Here the calculated mean nearest-neighbour distance, maximum zone-centre phonon frequency without LO shift and minimum optical phonon frequency are shown for 8 crystals of space group C222. The values come from SevenNet-l3i5 calculations carried out in SevenNet 0.13.0. The mean atomic mass follows from the formula of each crystal, so it is known before any calculation is run.

```
crystal    mean nearest-neighbour distance (Å)  mean atomic mass (u)  max. phonon at Γ, no LO shift (cm⁻¹)  min. optical phonon at Γ (cm⁻¹)
Ti3NbO8                                  1.974                  30.4                                 658.8                             88.6
Ta3Al4Ni2                                2.624                  85.4                                 326.8                            -64.0
NbSi2O6                                  1.665                  27.2                                1098.4                             31.6
ZrTi2NbO8                                2.005                  34.0                                 740.2                             60.8
Sn2CO6                                   1.638                  38.4                                1071.2                           -154.5
Ge2CO6                                   1.548                  28.1                                1093.9                           -146.3
Ti3NbSi8                                 2.548                  38.4                                 434.9                            137.9
ZrTi3S8                                  2.417                  40.9                                 419.4                            -93.2
```

- The mean nearest-neighbour distance ranges from 1.548 Å for Ge2CO6 to 2.624 Å for Ta3Al4Ni2.
- The maximum zone-centre phonon frequency without LO shift mostly runs against the mean nearest-neighbour distance, so that a larger mean nearest-neighbour distance tends to come with a lower maximum zone-centre phonon frequency without LO shift.
- Sn2CO6 and NbSi2O6 are one counterexample. The mean nearest-neighbour distance of NbSi2O6 (1.665 Å) is larger than that of Sn2CO6 (1.638 Å), but the maximum zone-centre phonon frequency without LO shift of NbSi2O6 (1098.4 cm⁻¹) is higher than that of Sn2CO6 (1071.2 cm⁻¹).

The phonon table lists imaginary frequencies as negative numbers. Any negative value therefore indicates that the structure, as it stands, is not stable.